Here we look at 6 single layers. The table shows their mean nearest-neighbour distance, ionisation energy and effective electron mass. We calculated these values with PBEsol, using CP2K 2026.2.

| crystal | mean nearest-neighbour distance (Å) | ionisation energy (eV) | electron mass (mₑ) |
|---|---|---|---|
| Mo3Se2S4 | 2.43 | 5.762 | 0.503 |
| MoTeSe | 2.61 | 5.012 | 0.602 |
| Cu2WS4 | 2.26 | 5.577 | 1.256 |
| NbIBrO | 2.30 | 5.484 | 0.601 |
| GaTe | 2.56 | 5.299 | 0.266 |
| BiSbS3 | 2.70 | 5.932 | 0.157 |

The mean nearest-neighbour distance is largest for BiSbS3. Its value is 2.70 Å. The mean nearest-neighbour distance is smallest for Cu2WS4. Its value is 2.26 Å. A pattern appears when we sort by effective electron mass. As the effective electron mass becomes larger, the mean nearest-neighbour distance mostly becomes smaller. Some crystals may break the pattern. The trend has exceptions, and MoTeSe and Mo3Se2S4 are one example. MoTeSe has a larger effective electron mass than Mo3Se2S4 (0.602 mₑ versus 0.503 mₑ). Still, the mean nearest-neighbour distance of MoTeSe is larger (2.61 Å versus 2.43 Å).